## Computed longitudinal speed of sound, entropy at 298 K and formation energy for crystals of space group P-43m

The following table gives calculated values of longitudinal speed of sound, entropy at 298 K and formation energy for 11 crystals of space group P-43m. The calculations were carried out in UPET 0.3.1 at the PET-OMAD-S level.

```
crystal,longitudinal speed of sound (km/s),entropy at 298 K (J/(K·mol of atoms)),formation energy (eV/atom)
Be4SeS3,7.5,17,-1.0268
Zn4SeS3,5.0,31,-0.7833
Cd4SeS3,3.9,38,-0.6121
Al3GaP4,7.1,23,-0.5249
Al4SbP3,6.4,25,-0.4062
Zn3CdTe4,3.6,42,-0.3892
Ga3AlAs4,4.8,32,-0.3378
Ga4P3N,6.1,25,-0.3216
Li4Zn4PN3,6.5,21,-0.3119
Cu3PSe4,4.4,36,-0.1273
Ge5C3,6.6,20,0.5650
```

- A general tendency emerges from the data, in that a lower entropy at 298 K is usually found in crystals with a higher longitudinal speed of sound.
- Not all crystals follow the trend, as Al3GaP4 and Li4Zn4PN3 show. The longitudinal speed of sound is higher for Al3GaP4 (7.1 km/s versus 6.5 km/s), but the entropy at 298 K of Al3GaP4, 23 J/(K·mol of atoms), is higher than that of Li4Zn4PN3, 21 J/(K·mol of atoms).
- The longitudinal speed of sound of Be4SeS3, 7.5 km/s, is the highest in the set, whereas that of Zn3CdTe4, 3.6 km/s, is the lowest.